# Calculated mean nearest-neighbour distance and band gap for crystals that contain germanium

I ran rSCAN calculations in GPAW for 16 crystals that contain germanium, and the table collects the resulting mean nearest-neighbour distance and band gap.

| crystal | mean nearest-neighbour distance (Å) | band gap (eV) |
|---|---|---|
| InGe (zinc blende) | 2.66 | 0.00 |
| GeC (rock salt) | 2.16 | 0.00 |
| GePb (wurtzite) | 2.74 | 0.00 |
| GaGe (zinc blende) | 2.48 | 0.00 |
| HfGeO4 (Cmmm) | 1.93 | 2.17 |
| Ag2GeS3 (Cmc2_1) | 2.31 | 0.88 |
| GeAs2Te3S (Imm2) | 2.53 | 0.00 |
| LiGaGe (P6_3mc) | 2.60 | 0.00 |
| TaVGe4 (Pmc2_1) | 2.59 | 0.00 |
| Li2GeS3 (Cmc2_1) | 2.27 | 2.79 |
| SiGe (P-6m2) | 2.38 | 0.55 |
| SiGe (zinc blende) | 2.40 | 0.78 |
| VMoGe4 (Pmc2_1) | 2.57 | 0.00 |
| GeSnTe2 (P4/mmm) | 3.09 | 0.00 |
| PtGe (zinc blende) | 2.41 | 0.00 |
| TiNiGe (half-Heusler) | 2.43 | 0.75 |

The mean nearest-neighbour distance is largest for GeSnTe2, with 3.09 Å, and smallest for HfGeO4, with 1.93 Å. Crystals with a larger mean nearest-neighbour distance tend to have a smaller band gap, though this is a tendency rather than a strict rule. TiNiGe and GeC are a case where the trend breaks. Although TiNiGe has the larger mean nearest-neighbour distance, at 2.43 Å versus 2.16 Å, its band gap is larger, at 0.75 eV versus 0.00 eV.